## Crystals of space group Cmmm that contain ruthenium compared by bulk modulus, Young's modulus and Poisson's ratio

For this exercise we calculated the bulk modulus, Young's modulus and Poisson's ratio of 9 crystals of space group Cmmm that contain ruthenium with MACE-MPA-0, using MACE, and collected the results in the table. Mind that the mean atomic mass was not calculated in the same sense as the other columns: it is fixed by the chemical formula.

| crystal | mean atomic mass (u) | bulk modulus (GPa) | Young's modulus (GPa) | Poisson's ratio |
|---|---|---|---|---|
| Ni3RuSi8 | 41.8 | 159.9 | 101.4 | 0.3943 |
| Lu2Co5RuB4 | 65.7 | 191.9 | 267.1 | 0.2680 |
| TaRuO4 | 57.7 | 199.6 | 168.6 | 0.3593 |
| Al4CoPtRu2 | 70.5 | 199.8 | 272.6 | 0.2726 |
| Al6NiPt2Ru3 | 76.2 | 203.8 | 247.9 | 0.2972 |
| Lu2CoRu5B4 | 79.8 | 206.8 | 236.0 | 0.3098 |
| AgRu3 | 102.8 | 235.8 | 278.6 | 0.3031 |
| NbIr2RuO8 | 58.9 | 237.6 | 175.8 | 0.3767 |
| Ga3Ru5 | 89.3 | 241.3 | 209.9 | 0.3550 |

In most cases, the crystal with the higher Poisson's ratio has the lower Young's modulus. AgRu3 and Lu2Co5RuB4 go against this. The Poisson's ratio is higher for AgRu3 (0.3031) than for Lu2Co5RuB4 (0.2680), whereas the Young's modulus of AgRu3, 278.6 GPa, is higher than that of Lu2Co5RuB4, 267.1 GPa. Among the crystals that contain cobalt, 3 in number, the Poisson's ratio averages 0.2835. The other crystals average 0.3476.